This table collects calculated volume per atom, band gap on the k-point mesh and maximum atomic spin moment for 15 crystals that contain caesium, obtained with PBE+U as implemented in VASP 6.6.1. A gap below 0.1 eV counts as zero.

```
crystal,structure,volume per atom (Å³),gap on the k-point mesh (eV),max. spin moment of an atom (μB)
Cs4VCuF8,I4/mcm,20.33,0.0,2.7
CsCoSn3O8,Cm,14.05,1.0,3.1
Cs2Rb2Fe3O5,P-1,22.22,1.1,3.7
CsGdHgSe3,Cmcm,33.39,1.3,6.9
Cs4Rb2Co2O5,C2/m,25.06,1.5,2.5
Cs2Li3MnO4,Ibam,15.67,1.7,3.7
Cs2V2Ga2O7,C2/m,22.21,2.0,1.8
Cs2VCuO4,Cmc2_1,21.12,2.0,0.0
Cs2Na4Ni2O5,P4_2/mnm,17.42,2.1,1.6
CsV2FeO7,P2/c,14.20,2.2,4.3
Cs2BaV4O12,P4/mmm,20.66,2.9,0.0
CsNa3Mn2F12,P-4m2,15.61,3.2,3.0
Cs4CaCo3F12,P1,17.93,3.4,2.8
Cs2LiGdCl6,Fm-3m,30.43,4.8,6.8
CsRb2Ni2F7,I4/mmm,16.36,5.4,1.8
```

For band gap on the k-point mesh, the extremes are CsRb2Ni2F7 with 5.4 eV and Cs4VCuF8 with 0.0 eV. The maximum atomic spin moment and the band gap on the k-point mesh show no clear relation in this table. CsGdHgSe3 and Cs2LiGdCl6 have nearly the same maximum atomic spin moment (6.9 μB and 6.8 μB) but clearly different values of band gap on the k-point mesh (1.3 eV and 4.8 eV).